Results for crystals that contain niobium: Poisson's ratio and Debye temperature

Calculations with PET-OMat-S in UPET 0.3.1 gave the Poisson's ratio and Debye temperature shown below for 9 crystals that contain niobium.

```
crystal,structure,Poisson's ratio,elastic Debye temperature (K)
Ti2NbC2N,I4mm,0.24,795.3
Nb3VC2N2,Cm,0.26,712.9
TaNb3N4,C2/c,0.27,633.4
Zr2TaNbC2N2,Pm,0.26,590.9
Nb3MoO8,Cmmm,0.32,538.8
Nb2AsP,Imm2,0.27,471.5
HfNb3Mo2C3,P3m1,0.31,433.9
YNbFe4,F-43m,0.32,343.8
ScNbNi2,Pm,0.38,312.8
```

The Poisson's ratio and the Debye temperature tend to move in opposite directions. Where the Poisson's ratio is higher, the Debye temperature is mostly lower. One exception is Nb3MoO8 against HfNb3Mo2C3: Nb3MoO8 has the higher Poisson's ratio (0.32 against 0.31), yet its Debye temperature is higher (538.8 K against 433.9 K). The 4 crystals that contain nitrogen have a mean Poisson's ratio of 0.26. The others average 0.32.